## On the maximum shift of a host atom, defect formation energy and outward shift of the neighbours of nitrogen vacancies in crystals that contain nitrogen

The following table holds the maximum shift of a host atom, defect formation energy and outward shift of the neighbours of 13 nitrogen vacancies in crystals that contain nitrogen. Each value was obtained from a MACE-MPA-0 calculation in MACE.

| crystal | crystal structure | defect | max. shift of a host atom (Å) | defect formation energy (eV) | mean outward shift of neighbours (Å) |
|---|---|---|---|---|---|
| Al2Ga3P3N2 | R3m | N vacancy (1-fold site), cell of 29 atoms | 0.486 | 1.990 | -0.300 |
| MgGeN2 | P3m1 | N vacancy (next to 1 Ge), cell of 35 atoms | 0.231 | 1.061 | -0.231 |
| AlBPN | P3m1 | N vacancy, −1% biaxial strain in the (0001) plane, cell of 35 atoms | 0.178 | 3.514 | -0.178 |
| Sn3N4 | P6_3/m | N vacancy (site 2 of 2), cell of 27 atoms | 0.214 | 0.430 | -0.160 |
| GaIn5N6 | P3m1 | N vacancy (site 3 of 6), cell of 35 atoms | 0.132 | 1.103 | -0.129 |
| Nb2MoN3 | P-6m2 | N vacancy (next to 3 Mo and 3 Nb), cell of 23 atoms | 0.065 | 2.422 | -0.035 |
| In3AsPN | P3m1 | N vacancy, cell of 23 atoms | 0.625 | -0.081 | -0.022 |
| Nb2N | P-31m | N vacancy (site 2 of 2), cell of 26 atoms | 0.012 | 3.292 | 0.006 |
| AlGa5PN5 | R3 | N vacancy (site 1 of 3), cell of 23 atoms | 0.402 | 2.256 | 0.017 |
| Zr3HfN4 | C2/m | N vacancy (next to 2 Hf and 4 Zr), cell of 31 atoms | 0.061 | 3.142 | 0.037 |
| ZrHfCN | P3m1 | N vacancy, cell of 35 atoms | 0.133 | 2.955 | 0.061 |
| TiNbCN | P4/mmm | N vacancy, cell of 31 atoms | 0.129 | 2.284 | 0.098 |
| YBe2BrN2 | P-6m2 | N vacancy, cell of 23 atoms | 0.540 | 2.100 | 0.534 |

The maximum shift of a host atom is largest for the N vacancy in In3AsPN (0.625 Å). It is smallest for the N vacancy in Nb2N (0.012 Å). As a rule, a higher defect formation energy goes with a smaller maximum shift of a host atom, though the rule need not hold for every pair. One exception is the N vacancy in AlBPN. Its defect formation energy of 3.514 eV exceeds the 2.422 eV of the N vacancy in Nb2MoN3, but its maximum shift of a host atom (0.178 Å) is larger than that of the N vacancy in Nb2MoN3 (0.065 Å). Of the crystals in the table, 4 contain phosphorus. Their maximum shift of a host atom averages 0.423 Å, against 0.169 Å for the others. Similar defect formation energies need not mean similar maximum shifts of a host atom. For the N vacancy in AlGa5PN5 and the N vacancy in TiNbCN the defect formation energy is 2.256 eV and 2.284 eV, while the maximum shift of a host atom is 0.402 Å and 0.129 Å.

The defects are neutral. Their energies refer to atoms exchanged with the pure elements.